## Computed maximum shift of a host atom and gap between filled and empty levels for point defects in crystals that contain nitrogen

The following table holds calculated maximum shift of a host atom and gap between filled and empty levels for 10 point defects in crystals that contain nitrogen. Tblite 0.8.0 was used with GFN1-xTB for all of them.

| crystal | crystal structure | defect | max. shift of a host atom (Å) | gap between filled and empty levels (eV) |
|---|---|---|---|---|
| HfSi5N8 | I-4 | Li interstitial, cell of 29 atoms | 0.3 | 0.0 |
| ZrSi4GeN8 | C2/m | Zr-on-Ge antisite, cell of 56 atoms | 0.1 | 1.2 |
| B2PN | R3m | N vacancy, cell of 51 atoms | 1.7 | 0.0 |
| B3PN2 | Cm | N vacancy (site 3 of 4), cell of 35 atoms | 1.6 | 0.0 |
| B3P2N | Imm2 | O interstitial, cell of 31 atoms | 0.6 | 0.8 |
| AlB5P3N3 | Cm | N-on-P antisite (site 2 of 3), cell of 36 atoms | 1.0 | 0.8 |
| Si4GeSnN8 | R3m | N vacancy (next to 3 Si and 1 Sn), cell of 27 atoms | 0.6 | 0.0 |
| BN | R3m | O interstitial, cell of 51 atoms | 0.2 | 3.7 |
| Si5GeN8 | Pm | Ge-on-Si antisite (site 2 of 5), cell of 28 atoms | 0.1 | 4.0 |
| Si2GeN4 | Cc | Si-on-Ge antisite, cell of 28 atoms | 0.1 | 3.4 |

Group the crystals by whether they contain phosphorus. There are 4 that do, with a mean gap between filled and empty levels of 0.4 eV. The others have a mean gap between filled and empty levels of 2.0 eV. The maximum shift of a host atom and the gap between filled and empty levels tend to move in opposite directions. There may be exceptions. The tendency does not hold for the N-on-P antisite in AlB5P3N3 and the Li interstitial in HfSi5N8. The maximum shift of a host atom of the N-on-P antisite in AlB5P3N3 is 1.0 Å, that of the Li interstitial in HfSi5N8 is 0.3 Å. The gap between filled and empty levels of the N-on-P antisite in AlB5P3N3 is 0.8 eV, that of the Li interstitial in HfSi5N8 is 0.0 eV, so it is larger for the N-on-P antisite in AlB5P3N3.